# Films with (11-20) faces that contain tellurium: band gap and ionisation energy

The table lists the band gap and ionisation energy of 8 films with (11-20) faces that contain tellurium, as calculated with PBE in Quantum ESPRESSO. Relaxation of the crystal structures had been carried out with PBEsol in advance.

```
crystal            crystal structure                    film  band gap (eV)  ionisation energy (eV)
MgZnTe2(11-20)                   R3m                   8.8 Å           2.16                     5.5
Zn2TeS(11-20)                   P3m1                   8.1 Å           2.04                     5.4
Pb2TeS(11-20)                   R-3m                   4.4 Å           1.52                     4.8
CaPbTeSe(11-20)                    –  9 Å, Se at the surface           1.49                     4.6
ZnCd2Te2Se(11-20)               P3m1                   8.8 Å           1.45                     5.3
CaPbTe2(11-20)                     –  9 Å, Te at the surface           1.44                     4.7
TlBiTeSe(11-20)                  R3m                   8.7 Å           0.88                     4.6
Al2TeC(11-20)                    R3m                   9.1 Å           0.46                     4.4
```

MgZnTe2(11-20) has the largest band gap of the table, 2.16 eV, and Al2TeC(11-20) the smallest, 0.46 eV. Where the band gap is larger, the ionisation energy is usually higher too. An exception is CaPbTeSe(11-20): its band gap is larger than that of CaPbTe2(11-20) (1.49 eV against 1.44 eV), yet its ionisation energy is lower (4.6 eV against 4.7 eV). The 3 crystals that contain zinc have a mean band gap of 1.88 eV, the others one of 1.16 eV.